The table below lists the Fermi velocity and degree of spin polarisation near the Fermi level of 9 crystals that contain cobalt, calculated with RPBE in SIESTA 5.4.2. Structural relaxation was carried out separately, using PBE, before the properties were calculated. The calculations do not produce the mean atomic mass, which is determined by the formula of each crystal.

| crystal | structure | mean Fermi velocity (×10⁵ m/s) | mean atomic mass (u) | degree of spin polarisation (%) |
|---|---|---|---|---|
| CoPt | CsCl type | 2.5 | 127.0 | 88 |
| CoNiPd2 | P4/mmm | 2.2 | 82.6 | 83 |
| FeCo | Cmmm | 4.0 | 57.4 | 63 |
| Fe2CoPt | R3m | 3.4 | 91.4 | 57 |
| Fe2CoPd | P4/mmm | 3.7 | 69.3 | 57 |
| NbCo2Ni | Pmm2 | 2.8 | 67.4 | 38 |
| Co2NiMo | Pmm2 | 2.4 | 68.1 | 21 |
| Al2CoCu | P4/mmm | 6.0 | 44.1 | 5 |
| MnCo2Ni | Pmm2 | 2.0 | 57.9 | 3 |

Of the crystals listed, CoPt has the highest degree of spin polarisation near the Fermi level (88 %) and MnCo2Ni the lowest (3 %). The degree of spin polarisation near the Fermi level and the mean atomic mass broadly move together: crystals with a higher degree of spin polarisation near the Fermi level mostly show a higher mean atomic mass. FeCo and Co2NiMo go against this tendency. FeCo has the higher degree of spin polarisation near the Fermi level (63 % against 21 %), yet its mean atomic mass is lower (57.4 u against 68.1 u).